Calculations with PET-OMat-S in UPET supply the mean nearest-neighbour distance and surface energy of the 13 films that contain phosphorus shown below.

| crystal | crystal structure | film | mean nearest-neighbour distance (Å) | surface energy (J/m²) |
|---|---|---|---|---|
| AlGa2In2P5(11-20) | R3m | 6.0 Å | 2.398 | 0.69 |
| CoAsP(100) | P2_1 | 15.6 Å | 2.257 | 0.84 |
| Al2PN(11-20) | P3m1 | 5.2 Å | 1.974 | 0.68 |
| Ga3As2P(100) | Imm2 | 4.0 Å | 2.366 | 0.48 |
| BaNi2AsP(100) | I4mm | 4.0 Å | 2.388 | 0.60 |
| AlB2P3(11-20) | P3m1 | 6.8 Å | 2.006 | 0.92 |
| TaNb3AsP3(010) | Cm | 5.0 Å | 2.456 | 2.41 |
| GaInP2(11-20) | R3m | 6.0 Å | 2.412 | 0.64 |
| SrZnPF(100) | P4/nmm | 4.0 Å | 2.387 | 0.59 |
| ZrRuP(010) | Pnma | 3.9 Å | 2.447 | 2.08 |
| GaP(10-10) | wurtzite | 13.4 Å | 2.352 | 0.65 |
| TiWPC(11-20) | R3m | 6.3 Å | 2.176 | 1.90 |
| ZnP2(001) | P4_12_12 | 4.6 Å | 2.242 | 0.46 |

The highest surface energy in the table belongs to TaNb3AsP3(010) (2.41 J/m²). The lowest is that of ZnP2(001) (0.46 J/m²). Within this set of crystals, the mean nearest-neighbour distance shows no evident dependence on the surface energy.